# On the volume per atom and density of crystals of space group R3m

We calculated the volume per atom and density of 9 crystals of space group R3m with PBE, using VASP 6.6.1, and the results are given below.

| crystal | volume per atom (Å³) | density (g/cm³) |
|---|---|---|
| Al5AsP4 | 21.4 | 2.6 |
| Si3Sn | 24.0 | 3.5 |
| LiZrS2 | 18.2 | 3.7 |
| Ga5P4N | 19.0 | 4.2 |
| Al3In2Sb4P | 30.5 | 4.5 |
| Al2BiP | 26.4 | 4.6 |
| SbAs | 26.8 | 6.1 |
| Hg2PCl | 30.2 | 6.4 |
| Fe2CoNi2Pt3 | 13.3 | 13.7 |

At the top of the range in volume per atom stood Al3In2Sb4P with 30.5 Å³, and at the bottom Fe2CoNi2Pt3 with 13.3 Å³. No clear relation between volume per atom and density showed up in this table. For density in g/cm³, the mean atomic mass in u was divided by the volume per atom in Å³ and the result multiplied by 1.6605.